Lattice parameter a and minimum optical phonon frequency for a set of crystals of space group P3m1 that contain nitrogen

The values of lattice parameter a and minimum optical phonon frequency in this table are calculated, not measured. They come from PET-MAD-S 1.6 runs in UPET 0.3.1 for 8 crystals of space group P3m1 that contain nitrogen.

\begin{tabular}{lrr}
\hline
crystal & a (Å) & min. optical phonon at Γ (cm⁻¹) \\
\hline
Al4B2As5N & 3.7298 & -344 \\
Ga3SbPN & 3.7637 & 54 \\
AlGa2AsN2 & 3.3538 & 78 \\
Al2GaInN4 & 3.2309 & 85 \\
GaIn2As2N & 3.9373 & 28 \\
AlGa2PN2 & 3.3482 & 59 \\
AlGa2SbN2 & 3.1285 & 49 \\
ScBN2 & 3.1295 & -171 \\
\hline
\end{tabular}

The highest minimum optical phonon frequency here is 85 cm⁻¹, for Al2GaInN4. The lowest is −344 cm⁻¹, for Al4B2As5N. No clear link between minimum optical phonon frequency and lattice parameter a appears here.

Phonon frequencies with a minus sign are imaginary frequencies. The presence of an imaginary frequency indicates that the structure is not stable in its current form.